Calculations with PBE+D3(BJ) in VASP supplied the ionisation energy, minimum direct gap and electron affinity shown here for 8 films that contain silicon. Prior to these calculations, PBE was used to relax the structures.

```
crystal           crystal structure              film  ionisation energy (eV)  minimum direct gap (eV)  electron affinity (eV)
SnSiO4(110)                I4_1/amd             7.0 Å                     7.8                    1.682                    6.17
Si3C(11-20)                    P3m1             6.8 Å                     4.7                    0.576                    4.50
SnGeSiC(11-20)                 P3m1             7.5 Å                     4.5                    0.158                    4.38
SiO2(110)                    rutile             9.0 Å                     7.7                    3.513                    4.22
SiSn(100)                      Pmma   8.4 Å, H-capped                     4.6                    1.144                    3.52
MgSiO3(001)                    C2/m            11.1 Å                     6.1                    2.553                    3.51
CaAl2SiPb(11-20)               P3m1             8.7 Å                     3.7                    0.383                    3.50
SiC(10-10)                 wurtzite  21.4 Å, H-capped                     4.9                    2.833                    2.46
```

Among all entries, SiO2(110) shows the largest minimum direct gap (3.513 eV) and SnGeSiC(11-20) the smallest (0.158 eV). Crystals with a larger minimum direct gap mostly have a higher ionisation energy as well, though not without exceptions. Consider SiC(10-10) and SnSiO4(110). Although the minimum direct gap of SiC(10-10) is larger (2.833 eV against 1.682 eV), its ionisation energy is lower: 4.9 eV against 7.8 eV. Crystals that contain oxygen, 3 in all, reach a mean minimum direct gap of 2.583 eV. The remaining ones come to 1.019 eV.